A table of minimum direct gaps for crystals of three elements

The table below collects the minimum direct gaps for 11 crystals of three elements, computed with PBE in CP2K. Just so it's clear where the structures come from, they had been relaxed with r2SCAN beforehand, not with the method used for these values. Unlike the other columns, the mean atomic mass follows from the formula alone.

```
crystal	structure	mean atomic mass (u)	minimum direct gap (eV)
Na2SiO3	Cmc2_1	20	4.4
GeC2O6	C222	21	4.4
Si3GeO8	Fmm2	24	5.0
K2SiF6	Fm-3m	24	7.7
ZrSiO4	P-4m2	31	2.4
TaNbO5	Pmm2	51	2.5
Mg2TeS	P4/mmm	52	1.2
Si2Ge3Sn	I-4m2	65	0.3
Rb2PtC2	P-3m1	78	1.1
ZnCdTe2	P3m1	108	0.7
ZrCoBi	half-Heusler	120	1.6
```

If we look down the minimum direct gap column, K2SiF6 has the largest minimum direct gap, 7.7 eV, while Si2Ge3Sn has the smallest minimum direct gap, 0.3 eV. On the whole, mean atomic mass and minimum direct gap pull in opposite directions, in the sense that crystals whose mean atomic mass is higher mostly have a smaller minimum direct gap. Take ZrCoBi and Si2Ge3Sn, though. The mean atomic mass of ZrCoBi is higher, 120 u to 65 u, but its minimum direct gap, at 1.6 eV, is larger than the 0.3 eV of Si2Ge3Sn. Split the table into the 5 crystals that contain silicon and the others, and the mean minimum direct gap is 4.0 eV for the first group and 1.9 eV for the second.